## Computed elastic constant C12, volume per atom and formation energy of crystals of space group Pm-3m

The table below lists the elastic constant C12, volume per atom and formation energy of 10 crystals of space group Pm-3m, all calculated with SevenNet-l3i5 in SevenNet.

```
crystal   C12 (GPa)  volume per atom (Å³)  formation energy (eV/atom)
NbMo3N4      217.60                10.466                      -0.315
Ti3NbN4      184.41                10.008                      -1.559
Hf3NbN4      161.28                11.488                      -1.589
CoRu3Si8     151.33                14.725                      -0.366
Zr3NbN4      136.83                11.955                      -1.525
LuB6          73.23                 9.667                      -0.324
Sc3ZnO        60.70                16.845                      -1.482
La3ScO        45.48                26.431                      -1.148
SiPb3O        33.33                25.991                       0.027
Ca3MgO        21.97                25.450                      -1.158
```

The elastic constant C12 is highest for NbMo3N4 and lowest for Ca3MgO, with values of 217.60 GPa and 21.97 GPa respectively. Crystals with a higher elastic constant C12 tend to have a smaller volume per atom, although the trend is not without exceptions.

Hf3NbN4 and LuB6 run counter to this tendency. Hf3NbN4 has the higher elastic constant C12 of the two, 161.28 GPa against 73.23 GPa, but a larger volume per atom, 11.488 Å³ against 9.667 Å³. A second departure is seen for La3ScO relative to Ca3MgO: the elastic constant C12 of La3ScO is higher, 45.48 GPa versus 21.97 GPa, whereas its volume per atom is larger, 26.431 Å³ versus 25.450 Å³. The series Ti3NbN4 184.41 GPa, Zr3NbN4 136.83 GPa, Hf3NbN4 161.28 GPa shows no steady trend in the elastic constant C12 as one element moves down its group. For the 4 entries that contain oxygen, the elastic constant C12 averages 40.37 GPa. The corresponding mean for the other entries is 154.11 GPa.